# Calculated surface energy and mean nearest-neighbour distance of films with (100) faces that contain silicon

For 13 films with (100) faces that contain silicon, the surface energy and mean nearest-neighbour distance below were calculated with PBEsol in VASP.

<table>
<tr><th>crystal</th><th>crystal structure</th><th>film</th><th>surface energy (J/m²)</th><th>mean nearest-neighbour distance (Å)</th></tr>
<tr><td>Si2Ge2SnC(100)</td><td>Imm2</td><td>5.4 Å</td><td>0.76</td><td>2.17</td></tr>
<tr><td>HfSiO4(100)</td><td>P4/nbm</td><td>5.0 Å</td><td>0.82</td><td>1.74</td></tr>
<tr><td>SrSi2(100)</td><td>I4_1/amd</td><td>8.8 Å</td><td>0.90</td><td>2.58</td></tr>
<tr><td>PdPtSi(100)</td><td>C2/m</td><td>6.5 Å</td><td>1.33</td><td>2.40</td></tr>
<tr><td>ZrPtSi2(100)</td><td>Pmn2_1</td><td>6.1 Å</td><td>1.43</td><td>2.54</td></tr>
<tr><td>NiSi(100)</td><td>Pmmn</td><td>5.9 Å</td><td>1.80</td><td>2.29</td></tr>
<tr><td>SiO2(100)</td><td>P2_1</td><td>13.1 Å</td><td>1.86</td><td>1.59</td></tr>
<tr><td>Ti2Si3Ge(100)</td><td>C2</td><td>8.4 Å</td><td>1.93</td><td>2.54</td></tr>
<tr><td>HfVNiSi2(100)</td><td>I-4m2</td><td>3.7 Å</td><td>2.06</td><td>2.40</td></tr>
<tr><td>V3Co2RuSi3(100)</td><td>Imm2</td><td>7.7 Å</td><td>2.11</td><td>2.27</td></tr>
<tr><td>TiSi2(100)</td><td>Fddd</td><td>6.0 Å</td><td>2.40</td><td>2.47</td></tr>
<tr><td>IrSi(100)</td><td>Pnma</td><td>8.3 Å</td><td>2.85</td><td>2.38</td></tr>
<tr><td>ZrFe2Si2(100)</td><td>I4/mmm</td><td>5.7 Å</td><td>2.93</td><td>2.34</td></tr>
</table>

At 2.93 J/m², the surface energy of ZrFe2Si2(100) is the highest. At 0.76 J/m², that of Si2Ge2SnC(100) is the lowest. Across this table, mean nearest-neighbour distance and surface energy vary without a clear connection.